Formation energy and density of crystals of three elements

The table lists the formation energy and density of 9 crystals of three elements, calculated with SevenNet-l3i5+D3(BJ) in SevenNet. Mean atomic masses come from the chemical formulas, not from the calculations.

| crystal | structure | formation energy (eV/atom) | mean atomic mass (u) | density (g/cm³) |
|---|---|---|---|---|
| Si5PbC6 | P3m1 | 0.106 | 34.97 | 5.1 |
| ZrSi3O8 | P3m1 | −2.791 | 25.29 | 2.1 |
| Zn3CdO4 | P3m1 | −1.307 | 46.57 | 5.9 |
| Al5GaN6 | R3 | −1.389 | 24.06 | 3.8 |
| AlGa3O6 | R3 | −2.204 | 33.21 | 5.8 |
| Mg2CdO3 | P2_1/m | −2.197 | 34.84 | 5.4 |
| RbYF4 | R-3m | −3.774 | 41.73 | 4.0 |
| Mg2ZnO3 | P2_1/m | −2.350 | 27.00 | 4.7 |
| LiBiO2 | P4mm | −1.501 | 61.98 | 7.6 |

The density ranges from 2.1 g/cm³ for ZrSi3O8 to 7.6 g/cm³ for LiBiO2. Where the mean atomic mass is higher, the density is usually higher as well.

RbYF4 runs against this: its mean atomic mass is higher than that of AlGa3O6 (41.73 u against 33.21 u), yet its density is lower (4.0 g/cm³ against 5.8 g/cm³). RbYF4 has heavier atoms than AlGa3O6 and is still less dense. This follows from its larger volume per atom, 17.31 Å³ against 9.55 Å³, with density being mean atomic mass over volume per atom.